Below are the lattice parameter c, band gap and density for 20 crystals with the wurtzite structure. All values were calculated with r2SCAN using VASP.

\begin{tabular}{lrrr}
\hline
crystal & c (Å) & band gap (eV) & density (g/cm³) \\
\hline
TaP & 7.578 & 0.000 & 8.998 \\
RuAs & 6.388 & 0.000 & 7.253 \\
InC & 6.097 & 0.000 & 6.221 \\
YSe & 8.191 & 0.000 & 4.377 \\
InBi & 7.844 & 0.000 & 6.967 \\
PtSi & 6.830 & 0.000 & 9.608 \\
GaBi & 7.368 & 0.000 & 7.217 \\
WP & 8.089 & 0.000 & 10.966 \\
HfN & 5.621 & 0.000 & 10.966 \\
PtGe & 8.284 & 0.000 & 12.290 \\
LaTe & 9.521 & 0.000 & 4.954 \\
WC & 5.969 & 0.000 & 12.981 \\
CdO & 5.663 & 0.161 & 6.474 \\
CuF & 6.737 & 0.349 & 6.045 \\
MnS & 6.464 & 0.901 & 3.209 \\
CuBr & 6.580 & 0.932 & 5.265 \\
GeS & 5.546 & 0.988 & 3.440 \\
AlN & 4.976 & 4.936 & 3.277 \\
LiI & 7.369 & 5.130 & 3.397 \\
LiF & 4.806 & 8.724 & 2.199 \\
\hline
\end{tabular}

On the whole, the band gap is smaller where the density is higher. CdO goes against this tendency. Its density is higher than that of YSe (6.474 g/cm³ against 4.377 g/cm³), yet its band gap, 0.161 eV, is larger than the 0.000 eV of YSe.

Looking at the density column, the highest value belongs to WC (12.981 g/cm³) and the lowest to LiF (2.199 g/cm³). Take GeS (density 3.440 g/cm³, band gap 0.988 eV) and LiI (density 3.397 g/cm³, band gap 5.130 eV): nearly the same density, but clearly different band gap.